Lattice parameter a and band gap in crystals with the cubic perovskite structure that contain hydrogen, computed values

Below are 6 crystals with the cubic perovskite structure that contain hydrogen. We calculated their lattice parameter a and band gap with r2SCAN, using GPAW 26.7.0.

```
crystal,a (Å),band gap (eV)
ZnCuH3,3.4881,0.000
ZnInH3,3.8311,0.000
KNbH3,3.9555,0.000
CsCaH3,4.6057,3.654
CsSrH3,4.8631,3.272
CsBaH3,5.1994,2.546
```

In the series CsCaH3 3.654 eV, CsSrH3 3.272 eV, CsBaH3 2.546 eV, one element is replaced by the next one down its group. Each time, the band gap decreases. Compare the lattice parameter a and band gap columns. Mostly, where the lattice parameter a is larger, the band gap is larger too. Not all crystals follow it. CsBaH3 has a larger lattice parameter a than CsCaH3, 5.1994 Å versus 4.6057 Å. Its band gap, however, is smaller: 2.546 eV versus 3.654 eV. Split the table into two groups. The 3 crystals that contain caesium have a mean band gap of 3.157 eV. The rest have a mean of 0.000 eV.